Here we have 18 crystals that contain titanium, and for each one the table lists the formation energy and elastic constant C12, all calculated with MACE-MPA-0 in MACE 0.3.16.

| crystal | structure | formation energy (eV/atom) | C12 (GPa) |
|---|---|---|---|
| Zr2TiN | P6_3/mmc | -0.8148 | 80 |
| TiFe | CsCl type | -0.4068 | 92 |
| TiTa2Ru3 | P-3m1 | -0.4667 | 194 |
| HfTi2Nb2N5 | R3m | -1.4614 | 180 |
| TiCu | R-3m | 0.0884 | 103 |
| TiTaCo | P3m1 | -0.0124 | 158 |
| TiTaIr2 | P4/mmm | -0.7224 | 171 |
| Ti4GeC3 | P-43m | 0.0566 | 102 |
| Ti2V2SiGe | P4mm | -0.6356 | 164 |
| Ba2TiNbO6 | Fm-3m | -3.0882 | 101 |
| Ti3C2N | P-3m1 | -1.1963 | 148 |
| HfTiN2 | P3m1 | -1.7874 | 164 |
| GdTiSO2 | P4/mmm | -2.5187 | 132 |
| ZrTiMo2N4 | P3m1 | -0.8794 | 199 |
| Ti3Ni3Si2Ge | P-62m | -0.7425 | 88 |
| TiCu | P4/mmm | -0.0505 | 102 |
| Ti2CN4 | P-3m1 | -0.8767 | 217 |
| La2Ti2SeO5 | P4/mmm | -2.8916 | 135 |

Of all the crystals here, Ti2CN4 gives the highest elastic constant C12, 217 GPa, and Zr2TiN the lowest elastic constant C12, 80 GPa. Sorting these crystals by formation energy tells us nothing clear about their elastic constant C12. Averaging the elastic constant C12 over the 3 crystals that contain tantalum gives 174 GPa. Over the others it gives 134 GPa.